Here we look at 15 point defects in crystals that contain phosphorus. For each one, MACE-MPA-0 calculations in MACE 0.3.16 gave the outward shift of the neighbours and maximum shift of a host atom shown in the table.

| crystal | crystal structure | defect | mean outward shift of neighbours (Å) | max. shift of a host atom (Å) |
|---|---|---|---|---|
| Al2In2AsP3 | Amm2 | As-on-Al antisite (next to 4 P), cell of 32 atoms | 0.098 | 0.108 |
| Ga6Sb3AsP2 | Pm | Ga-on-P antisite (site 1 of 2), cell of 24 atoms | 0.044 | 0.153 |
| AlGaAsP | Pmm2 | Ga-on-As antisite, cell of 32 atoms | 0.017 | 0.055 |
| AlIn2As2P | Imm2 | As-on-In antisite, cell of 30 atoms | -0.045 | 0.088 |
| NbP | I4_1md | Nb vacancy, cell of 35 atoms | -0.048 | 0.064 |
| AlGa2AsP2 | P3m1 | P-on-As antisite, cell of 24 atoms | -0.061 | 0.070 |
| BaPd2AsP | P4/mmm | P vacancy, cell of 29 atoms | -0.066 | 0.137 |
| GaInAsP | Pmm2 | P-on-As antisite, cell of 32 atoms | -0.074 | 0.090 |
| GaAlP2 | R3m | P-on-Al antisite, cell of 28 atoms | -0.076 | 0.082 |
| B3PN2 | P3m1 | P vacancy, cell of 23 atoms | -0.181 | 0.377 |
| Al2PN | R3m | P vacancy, +0.75% biaxial strain in the (0001) plane, cell of 27 atoms | -0.194 | 0.355 |
| Al3InSb2P2 | Cm | P-on-Sb antisite (next to 4 Al), cell of 32 atoms | -0.221 | 0.253 |
| GaInP2 | Pm | In vacancy (site 2 of 3), cell of 23 atoms | -0.238 | 0.366 |
| AlGa2InP4 | Amm2 | P-on-In antisite, cell of 32 atoms | -0.247 | 0.258 |
| In4As2PN | R3m | As vacancy (site 1 of 2), cell of 31 atoms | -0.326 | 0.493 |

The largest outward shift of the neighbours in the table belongs to the As-on-Al antisite in Al2In2AsP3 (0.098 Å), the smallest to the As vacancy in In4As2PN (-0.326 Å). Crystals with a larger maximum shift of a host atom mostly have a smaller outward shift of the neighbours. An exception is the Ga-on-P antisite in Ga6Sb3AsP2: its maximum shift of a host atom is larger than that of the P-on-Al antisite in GaAlP2 (0.153 Å against 0.082 Å), yet its outward shift of the neighbours is larger (0.044 Å against -0.076 Å). Averaged over the 3 crystals that contain nitrogen, the outward shift of the neighbours is -0.234 Å. The remaining crystals average -0.076 Å.